This section reports calculated bulk modulus, Poisson's ratio, shear modulus and longitudinal speed of sound for 11 crystals that contain sulfur. All values were obtained with PBE+D3(BJ) as implemented in GPAW.

```
crystal	bulk modulus (GPa)	Poisson's ratio	shear modulus (GPa)	longitudinal speed of sound (km/s)
HfS2 (Pa-3)	113.6	0.3405	40.56	5.0
TiS2 (Pa-3)	112.3	0.3472	38.20	6.8
GaCuS2 (P4/mmm)	103.3	0.2901	50.46	5.7
CdS (rock salt)	81.7	0.2976	38.23	4.7
CdS (wurtzite)	59.8	0.3780	15.87	4.1
TiS2 (Fd-3m)	55.9	0.2483	33.81	5.5
SnS2 (Fd-3m)	42.8	0.2276	28.52	4.3
LiBiSCl2 (Cmcm)	38.3	0.2650	21.35	3.7
SeS (C2)	21.9	0.2440	13.50	3.2
SnS2 (I-42d)	20.2	0.2487	12.20	3.1
HfS2 (I-42d)	17.3	0.2827	8.82	2.4
```

Crystals with a higher longitudinal speed of sound tend to have a higher shear modulus as well, although the relation is not strict. One departure from the trend concerns TiS2 (Pa-3) and HfS2 (Pa-3). With a longitudinal speed of sound of 6.8 km/s, TiS2 (Pa-3) lies above HfS2 (Pa-3) at 5.0 km/s, but its shear modulus, 38.20 GPa, is lower than that of HfS2 (Pa-3), 40.56 GPa. Another exception is found for TiS2 (Fd-3m) and CdS (rock salt). Although TiS2 (Fd-3m) has the higher longitudinal speed of sound, at 5.5 km/s against 4.7 km/s, its shear modulus of 33.81 GPa is lower than the 38.23 GPa obtained for CdS (rock salt). Of the crystals in the table, TiS2 (Pa-3) has the highest longitudinal speed of sound at 6.8 km/s, and HfS2 (I-42d) the lowest at 2.4 km/s.